Calculations with LDA in VASP 6.6.1 give the maximum atomic spin moment and density of states near the Fermi level listed below for 12 crystals that contain vanadium. The geometries used here come from a relaxation carried out beforehand with PBE+D3(BJ).

```
crystal	structure	max. spin moment of an atom (μB)	DOS within 0.2 eV of the Fermi level (states/eV per atom)
VSnTe4	P3m1	1.463	0.8
VPtTe4	C2/m	1.265	0.6
VSn2S6	P-3m1	1.064	0.3
VS2	Imma	0.929	0.5
VO2	CdI2 type	0.927	0.6
VAsSe2S2	P3m1	0.542	0.6
VWSe4	P-6m2	0.523	0.5
VS2	P6_3/mmc	0.260	0.9
VMoSe2S2	P-6m2	0.000	0.6
VBiS4	P2/m	0.000	0.4
VSe2	CdI2 type	0.000	0.8
VWS4	P-6m2	0.000	0.5
```

Averaged over the 4 crystals that contain selenium, the maximum atomic spin moment is 0.266 μB. For the remaining crystals the mean is 0.739 μB. The density of states near the Fermi level and the maximum atomic spin moment show no clear relation in this table.